**Table of calculated mean nearest-neighbour distance and band gap for crystals that contain lithium**

Listed below are 10 crystals that contain lithium together with their mean nearest-neighbour distance and band gap. Each value is the result of a PBE calculation performed in the unnamed code.

| crystal | structure | mean nearest-neighbour distance (Å) | band gap (eV) |
|---|---|---|---|
| Li4Mg3Bi | Im-3m | 2.9854 | 0.000 |
| LiAu2Sb2 | I4/mmm | 2.9528 | 0.000 |
| LiLa2NiSb4 | P-4m2 | 2.9290 | 0.000 |
| LiSbSe2 | Cmme | 2.8214 | 0.000 |
| SrCa3LiGaAs4 | Cm | 2.7029 | 0.156 |
| Li2BrCl | P-3m1 | 2.6604 | 4.980 |
| CsLiAuCl3 | Ama2 | 2.5379 | 2.546 |
| BaLiF3 | cubic perovskite | 2.1849 | 6.670 |
| LiAlO2 | R-3m | 1.9780 | 6.166 |
| Li7NbO6 | R3 | 1.9345 | 3.755 |

Across the table, the band gap tends to decrease as the mean nearest-neighbour distance increases, though not in every case. One departure from the trend concerns BaLiF3 and Li7NbO6. With a mean nearest-neighbour distance of 2.1849 Å, BaLiF3 lies above Li7NbO6 at 1.9345 Å, but its band gap, 6.670 eV, is larger than that of Li7NbO6, 3.755 eV. The mean nearest-neighbour distance ranges from 1.9345 Å for Li7NbO6 to 2.9854 Å for Li4Mg3Bi.